# Effective hole mass, effective electron mass and minimum direct gap of crystals that contain bismuth

Below are the effective hole mass, effective electron mass and minimum direct gap of 11 crystals that contain bismuth. The values are results of PBE calculations carried out with Quantum ESPRESSO. The mean atomic mass depends only on the formula and is therefore not a calculated result.

```
crystal	mean atomic mass (u)	hole mass (mₑ)	electron mass (mₑ)	minimum direct gap (eV)
KLi6BiO6 (R-3m)	28	1.7	0.50	1.54
LiZrTiBiO6 (Cm)	45	1.9	2.52	3.24
NbBiO5 (Cc)	55	2.3	0.72	0.70
BiF3 (ReO3 type)	66	0.3	0.45	3.14
LiHf2BiO6 (C2/m)	67	2.2	1.58	3.25
SrCuBiO3 (Cmcm)	68	1.4	0.44	1.41
Ca3BiN (Pm-3m)	69	0.1	0.15	0.40
Bi3AsO7 (P-1)	74	1.8	0.96	2.20
LuBiO3 (P3m1)	86	0.5	0.38	1.84
K2AgBi (Cmcm)	99	1.3	0.16	0.92
Bi2Te3 (Pnma)	160	0.3	0.19	0.69
```

The effective electron mass and the minimum direct gap tend to increase together: crystals with a larger effective electron mass mostly have a larger minimum direct gap. This does not hold for NbBiO5 and LuBiO3: NbBiO5 has the larger effective electron mass of the two, 0.72 mₑ compared with 0.38 mₑ, while its minimum direct gap of 0.70 eV is smaller than the 1.84 eV of LuBiO3. Separating the 3 crystals that contain lithium from the others gives mean minimum direct gaps of 2.68 eV and 1.41 eV, respectively. LiHf2BiO6 has the largest minimum direct gap (3.25 eV) and Ca3BiN the smallest (0.40 eV).